## Calculated mean nearest-neighbour distance and surface energy of films with (10-11) faces

We calculated the mean nearest-neighbour distance and surface energy of 14 films with (10-11) faces with SevenNet-l3i5, using SevenNet 0.13.0, and collected the results in the table.

```
crystal,crystal structure,film,mean nearest-neighbour distance (Å),surface energy (J/m²)
Ti(10-11),hcp,11.0 Å,2.763,1.08
CaZn2Sb2(10-11),P-3m1,6.9 Å,2.746,0.26
GeSb2Te2Se2(10-11),R-3m,10.6 Å,2.719,0.06
Ni(10-11),R-3m,10.5 Å,2.471,2.06
Al4Co(10-11),R-3m,7.3 Å,2.460,0.95
FeNi(10-11),R-3m,6.4 Å,2.423,1.74
ZrCo6Ge6(10-11),P6/mmm,11.5 Å,2.417,1.28
Zr3O2(10-11),R-3c,9.2 Å,2.205,0.67
NaNbO3(10-11),R-3,13.4 Å,1.992,0.62
GaInO3(10-11),R-3,8.6 Å,1.940,1.39
TiZnO3(10-11),R-3,12.5 Å,1.887,0.90
TiO2(10-11),P3_121,3.9 Å,1.886,0.56
CoAs2O6(10-11),P-31m,9.1 Å,1.845,0.69
Al2O3(10-11),R-3c,6.0 Å,1.824,1.12
```

Compare the surface energy and mean nearest-neighbour distance columns: no clear pattern links them. The surface energy ranges from 0.06 J/m² for GeSb2Te2Se2(10-11) up to 2.06 J/m² for Ni(10-11).